### Computed mean nearest-neighbour distance, formation energy and density across crystals of space group Cm that contain nitrogen

For 18 crystals of space group Cm that contain nitrogen, mean nearest-neighbour distance, formation energy and density were calculated with Quantum ESPRESSO 7.5 at the PBE level, and the results are collected below.

| crystal | mean nearest-neighbour distance (Å) | formation energy (eV/atom) | density (g/cm³) |
|---|---|---|---|
| Y2ScInN4 | 2.3163 | −1.2275 | 6.03 |
| Y3Sc4N7 | 2.2783 | −1.7849 | 5.00 |
| TaNb2N3 | 2.2283 | −1.1653 | 10.35 |
| Ta3WC2N2 | 2.2171 | −0.6655 | 14.72 |
| Y2ScGaN4 | 2.1919 | −1.2436 | 5.57 |
| Sc2AlGaN4 | 2.1222 | −1.1768 | 4.84 |
| ZrTa2CN2 | 2.1182 | −0.9355 | 11.00 |
| Nb5VN3 | 2.1047 | −0.9337 | 7.87 |
| Ti2Nb3VN6 | 2.1003 | −1.2500 | 6.97 |
| AlIn5N6 | 2.0836 | −0.1118 | 6.33 |
| Nb2V2CN3 | 2.0555 | −0.8979 | 7.06 |
| Y2In3BN6 | 1.9989 | −0.3915 | 5.73 |
| Al6SbN5 | 1.9692 | −0.7702 | 3.75 |
| ZnIn4SiN6 | 1.9563 | −0.1482 | 6.33 |
| In2B2PN3 | 1.7483 | 0.0763 | 5.40 |
| In2B2SbN3 | 1.7388 | 0.1739 | 5.25 |
| B2AsN | 1.6485 | −0.0377 | 4.20 |
| B3PN2 | 1.5073 | −0.5321 | 2.48 |

Crystals with a higher formation energy mostly have a smaller mean nearest-neighbour distance, though not in every case. For Ta3WC2N2 and Ti2Nb3VN6, things go the other way: Ta3WC2N2 leads in formation energy with −0.6655 eV/atom against −1.2500 eV/atom, but its mean nearest-neighbour distance is larger, at 2.2171 Å compared with 2.1003 Å.

Taking the 4 crystals that contain scandium separately, their mean formation energy is −1.3582 eV/atom, and that of the others −0.5421 eV/atom. The highest formation energy in the table belongs to In2B2SbN3, at 0.1739 eV/atom, and the lowest to Y3Sc4N7, at −1.7849 eV/atom.

With PBE, calculated volumes tend to be slightly too large, and densities accordingly slightly too low.